The 10 point defects in crystals that contain sulfur in the following table are characterised by their outward shift of the neighbours, defect formation energy and gap between filled and empty levels, each value being the result of a calculation with PBE+D3(BJ) in VASP.

```
crystal,crystal structure,defect,mean outward shift of neighbours (Å),defect formation energy (eV),gap between filled and empty levels (eV)
Hf2TiSe3S3,P3m1,"S-on-Se antisite (site 2 of 3), cell of 36 atoms",-0.02,-0.6,0.08
In2SeS,Cm,"S-on-Se antisite (site 2 of 3), cell of 36 atoms",-0.04,-0.2,0.52
BiSb3Te3S3,Cm,"Bi-on-Te antisite (5-fold site), cell of 30 atoms",-0.05,0.6,0.00
In4TeSe2S,P3m1,"Se vacancy (site 2 of 2), cell of 31 atoms",-0.26,2.3,0.21
Sn2SeS3,C2/m,"S-on-Sn antisite (site 3 of 3), cell of 24 atoms",-0.03,2.8,0.71
ZrSnS4,P-3m1,"S-on-Sn antisite, cell of 24 atoms",-0.10,2.8,0.80
Mo4Te2SeS5,P3m1,"S vacancy (site 4 of 5), cell of 35 atoms",0.08,3.4,0.00
HfSn3SeS7,P3m1,"S vacancy (site 1 of 7), cell of 35 atoms",0.34,4.0,0.00
ZrHf2Se3S3,P3m1,"Hf vacancy (next to 6 Se), cell of 35 atoms",-0.07,7.0,0.00
HfPtS4,P2/m,"Hf vacancy, +1.6% biaxial strain in the (100) plane, cell of 23 atoms",-0.26,7.2,0.00
```

Averaged over the 3 crystals that contain tin, the outward shift of the neighbours comes to 0.07 Å, compared with -0.09 Å for the remainder. As far as this set of crystals is concerned, the outward shift of the neighbours gives no clear indication of the gap between filled and empty levels.

All defects are taken to be neutral, with energies given for the exchange of atoms with the pure elements.